Table 1 gives calculated values of elastic constant C44, volume per atom and bulk modulus for 15 crystals of four elements. The calculations used PBEsol and were run in VASP.

```json
[
  {"crystal": "Nb2VCN2 (P-6m2)", "C44 (GPa)": 171.52, "volume per atom (Å³)": 10.1, "bulk modulus (GPa)": 317.7},
  {"crystal": "ScAl2GaN4 (P3m1)", "C44 (GPa)": 50.93, "volume per atom (Å³)": 11.6, "bulk modulus (GPa)": 178.7},
  {"crystal": "LiZrAlPd (F-43m)", "C44 (GPa)": 96.32, "volume per atom (Å³)": 15.6, "bulk modulus (GPa)": 122.7},
  {"crystal": "Ti4PdPt3Ge4 (P-43m)", "C44 (GPa)": 83.44, "volume per atom (Å³)": 17.2, "bulk modulus (GPa)": 163.1},
  {"crystal": "Zn3BeSeS3 (P3m1)", "C44 (GPa)": 30.70, "volume per atom (Å³)": 18.7, "bulk modulus (GPa)": 77.4},
  {"crystal": "CaGaSnH (P3m1)", "C44 (GPa)": 30.13, "volume per atom (Å³)": 19.6, "bulk modulus (GPa)": 47.0},
  {"crystal": "ZnAlSbS (R3m)", "C44 (GPa)": 25.86, "volume per atom (Å³)": 24.4, "bulk modulus (GPa)": 56.6},
  {"crystal": "ZnPbAsP (P3m1)", "C44 (GPa)": 14.50, "volume per atom (Å³)": 24.7, "bulk modulus (GPa)": 56.0},
  {"crystal": "ZnCd2TeS2 (P3m1)", "C44 (GPa)": 15.64, "volume per atom (Å³)": 25.8, "bulk modulus (GPa)": 54.5},
  {"crystal": "Ge2SnTe2Se (P3m1)", "C44 (GPa)": 40.06, "volume per atom (Å³)": 26.3, "bulk modulus (GPa)": 44.8},
  {"crystal": "SnPb4Se2S3 (I4/mmm)", "C44 (GPa)": 17.27, "volume per atom (Å³)": 26.4, "bulk modulus (GPa)": 57.0},
  {"crystal": "AlGa3Sb3As (R3m)", "C44 (GPa)": 29.07, "volume per atom (Å³)": 27.3, "bulk modulus (GPa)": 56.3},
  {"crystal": "SnPbTeSe (R3m)", "C44 (GPa)": 48.46, "volume per atom (Å³)": 29.7, "bulk modulus (GPa)": 49.9},
  {"crystal": "BaSrAsCl (P4/mmm)", "C44 (GPa)": 13.37, "volume per atom (Å³)": 31.9, "bulk modulus (GPa)": 36.9},
  {"crystal": "Cs2CdPbBr6 (Fm-3m)", "C44 (GPa)": 6.19, "volume per atom (Å³)": 36.5, "bulk modulus (GPa)": 25.4}
]
```

Where the bulk modulus is higher, the volume per atom is usually smaller. The trend does not hold for SnPb4Se2S3 relative to CaGaSnH. The bulk modulus is higher for SnPb4Se2S3 (57.0 GPa) than for CaGaSnH (47.0 GPa). The volume per atom of SnPb4Se2S3 (26.4 Å³) is nonetheless larger than that of CaGaSnH (19.6 Å³).